Calculated band gap on the k-point mesh and maximum atomic spin moment for crystals of space group P-31m

For 10 crystals of space group P-31m I computed the band gap on the k-point mesh and maximum atomic spin moment with r2SCAN in VASP 6.6.1, and the results are collected in the table below. The crystal structures were relaxed beforehand with PBE+U. Zero stands for any gap under 0.1 eV. The mean atomic mass column comes straight from the chemical formula rather than from the calculations.

```
crystal      gap on the k-point mesh (eV)  max. spin moment of an atom (μB)  mean atomic mass (u)
Mn2Ag5O6                              0.0                              3.57                  57.3
Mn2Au5O6                              0.0                              3.80                  91.6
Mn2Cu5O6                              0.0                              3.77                  40.3
Cr2Ag5O6                              0.0                              2.68                  56.9
Rb2Fe2Si2O7                           0.2                              3.67                  34.7
Rb2V2In2O7                            0.4                              1.82                  47.3
Rb2Co2Ge2O7                           1.6                              2.70                  42.0
Na3LiMn2O6                            2.0                              2.92                  23.5
K2Ni2Ge2O7                            2.5                              1.70                  34.8
Cs2Ni2Si2O7                           2.9                              1.72                  42.4
```

Looking at the maximum atomic spin moment, the extremes are Mn2Au5O6 at 3.80 μB and K2Ni2Ge2O7 at 1.70 μB. On the whole, a larger maximum atomic spin moment goes along with a smaller band gap on the k-point mesh in this set. The trend breaks for Rb2Fe2Si2O7 relative to Cr2Ag5O6, where a larger maximum atomic spin moment (3.67 μB rather than 2.68 μB) comes with a band gap on the k-point mesh that is larger, namely 0.2 eV rather than 0.0 eV. In the sequence Mn2Cu5O6 3.77 μB, Mn2Ag5O6 3.57 μB, Mn2Au5O6 3.80 μB, the maximum atomic spin moment changes direction along the way rather than moving one way throughout.